### Computed band gap, density and mean nearest-neighbour distance for a set of crystals of space group P6_3mc that contain oxygen

For 12 crystals of space group P6_3mc that contain oxygen, the band gap, density and mean nearest-neighbour distance were computed with PBE using CP2K 2026.2, and the results are collected in the following table. The band gaps given by PBE are typically below the measured values.

```
crystal	band gap (eV)	density (g/cm³)	mean nearest-neighbour distance (Å)
LiCoO2	1.056	4.9	1.97
Ba3GaPO7	3.160	4.5	1.91
GaPb3PO7	2.487	6.7	1.86
Sr3GaPO7	2.950	3.9	1.85
AlBiO4	0.488	3.1	1.78
CaHClO	5.198	2.3	1.77
AlSbO4	2.280	2.4	1.76
VAlO4	3.213	1.8	1.72
SnSiO4	2.640	2.6	1.67
SiGeO4	4.000	2.4	1.64
AlPO4	5.296	1.9	1.57
AlNO4	4.092	1.9	1.42
```

The smallest band gap was calculated for AlBiO4, 0.488 eV, whereas AlPO4 reaches the largest band gap in the set, 5.296 eV. An inverse relation between density and band gap is observed: a higher density mostly goes with a smaller band gap. Compare Ba3GaPO7 and AlSbO4: the density is higher for Ba3GaPO7 (4.5 g/cm³ against 2.4 g/cm³), whereas the band gap of Ba3GaPO7 is larger (3.160 eV against 2.280 eV). This does not follow the tendency.